# Table of calculated minimum direct gap, estimated Vickers hardness and longitudinal speed of sound for crystals of space group R3m that contain phosphorus

Calculations with PBEsol, carried out in VASP, provided the minimum direct gap, estimated Vickers hardness and longitudinal speed of sound of the 9 crystals of space group R3m that contain phosphorus given in the table.

\begin{tabular}{lrrr}
\hline
crystal & minimum direct gap (eV) & estimated Vickers hardness (GPa) & longitudinal speed of sound (km/s) \\
\hline
In4AsP3 & 0.20 & 4.66 & 4.58 \\
Al7Sb2As4P & 0.71 & 5.44 & 5.55 \\
Al3InP4 & 1.96 & 6.27 & 6.67 \\
Al3GaInP5 & 1.29 & 6.57 & 6.53 \\
Al4AsP3 & 2.12 & 6.66 & 7.22 \\
Ga5As4P & 0.62 & 6.80 & 5.10 \\
Ga4InP5 & 1.10 & 7.12 & 5.76 \\
AlGa4AsP4 & 1.30 & 7.49 & 6.05 \\
Ga4AsP3 & 1.22 & 7.66 & 5.76 \\
\hline
\end{tabular}

The longitudinal speeds of sound and minimum direct gaps in the table are broadly correlated: crystals with a higher longitudinal speed of sound mostly show a larger minimum direct gap. Counter to this tendency, the minimum direct gap of Al3GaInP5 (1.29 eV) is smaller than that of AlGa4AsP4 (1.30 eV), even though the longitudinal speed of sound of Al3GaInP5 is higher (6.53 km/s vs 6.05 km/s).